# Table of longitudinal speed of sound and Debye temperature for crystals of space group C2/m

This page collects 15 crystals of space group C2/m together with their longitudinal speed of sound and Debye temperature, which we calculated with MACE-MPA-0 using MACE.

```
crystal     longitudinal speed of sound (km/s)  elastic Debye temperature (K)
W2MoSi6                                    8.0                         654.28
TiNbSi4                                    7.7                         591.67
Li3AlGa2O6                                 7.6                         709.56
ZrMo2N3                                    6.7                         446.38
TaAlO4                                     6.7                         509.67
AlInO3                                     6.6                         511.98
Zr4Nb2N3                                   6.6                         464.14
Hf2Ta3O10                                  6.0                         415.18
Fe2Ni5                                     5.9                         466.33
CoNi2Pd                                    5.7                         441.16
Fe2Co5                                     5.2                         373.60
ZnAg2SnO4                                  4.7                         310.92
LiCu7O4                                    4.6                         211.74
LaLuS3                                     3.9                         191.84
ZnTl2SiS4                                  2.8                         181.05
```

The Debye temperature and the longitudinal speed of sound broadly move together here, with a higher Debye temperature typically paired with a higher longitudinal speed of sound. The tendency does not hold for AlInO3 and ZrMo2N3. Although the Debye temperature of AlInO3 is higher (511.98 K against 446.38 K), its longitudinal speed of sound is lower than that of ZrMo2N3 (6.6 km/s against 6.7 km/s).

The 3 crystals that contain aluminium have a mean Debye temperature of 577.07 K, while the others average 395.69 K. Li3AlGa2O6 shows the highest Debye temperature in this set, 709.56 K, and ZnTl2SiS4 the lowest, 181.05 K.